The table below lists the shear modulus, minimum optical phonon frequency, lattice parameter a and lattice parameter b of 9 crystals of space group I2_12_12_1, all calculated with PET-OMAD-S in UPET.

```
crystal	shear modulus (GPa)	min. optical phonon at Γ (cm⁻¹)	a (Å)	b (Å)
ZnPbAsP	21.59	41.39	5.766	5.8198
GeSeS	13.20	47.16	5.512	5.7279
CdSiAsP	33.54	49.29	5.711	5.8090
GaCuTeS	27.56	51.99	5.604	5.6585
AlGaSbAs	33.01	67.22	5.907	5.9105
SiGePbN4	60.91	68.08	6.854	7.1953
MgSiAsP	25.97	86.39	5.770	5.8724
ZnSnSeC	37.62	92.65	5.195	5.2287
SiGeSnN4	76.14	100.49	6.755	7.0277
```

If you sort the table by minimum optical phonon frequency, you will find that a higher minimum optical phonon frequency generally means a higher shear modulus. Not every pair follows this pattern. Compare MgSiAsP and CdSiAsP: MgSiAsP has the higher minimum optical phonon frequency, 86.39 cm⁻¹ to 49.29 cm⁻¹, and still its shear modulus, 25.97 GPa, is lower than the 33.54 GPa of CdSiAsP. Of all the crystals in the table, SiGeSnN4 has the highest shear modulus, at 76.14 GPa, and GeSeS the lowest shear modulus, at 13.20 GPa. The minimum optical phonon frequency of AlGaSbAs, 67.22 cm⁻¹, is close to the 68.08 cm⁻¹ of SiGePbN4, but the two crystals are clearly apart in shear modulus, with 33.01 GPa and 60.91 GPa.